These are calculated values, not measured ones: density and volume per atom for 11 crystals that contain lithium, computed with MACE-MPA-0 using MACE.

| crystal | structure | density (g/cm³) | volume per atom (Å³) |
|---|---|---|---|
| LiP5 | Pna2_1 | 2.4 | 18.988 |
| LiInO | P4_222 | 4.5 | 17.052 |
| RbLiNb2O6 | R3 | 3.7 | 16.960 |
| LiTaF6 | R-3 | 3.9 | 16.141 |
| LiInPt2F8 | I422 | 6.8 | 13.476 |
| Li12Bi4SO11 | Amm2 | 5.1 | 13.185 |
| LiBiO3 | R-3 | 6.7 | 13.008 |
| NaLiNbSbO6 | R3 | 4.9 | 11.610 |
| LiPO3 | R-3c | 2.5 | 11.213 |
| Li2SO4 | Cmcm | 2.5 | 10.299 |
| Li4NbCu3O8 | C2/m | 4.6 | 9.994 |

I could not find a consistent link between the density and the volume per atom in these data. The density follows from two numbers, the mean atomic mass and the volume per atom. Divide the first (in u) by the second (in Å³) and multiply by 1.6605 to get g/cm³.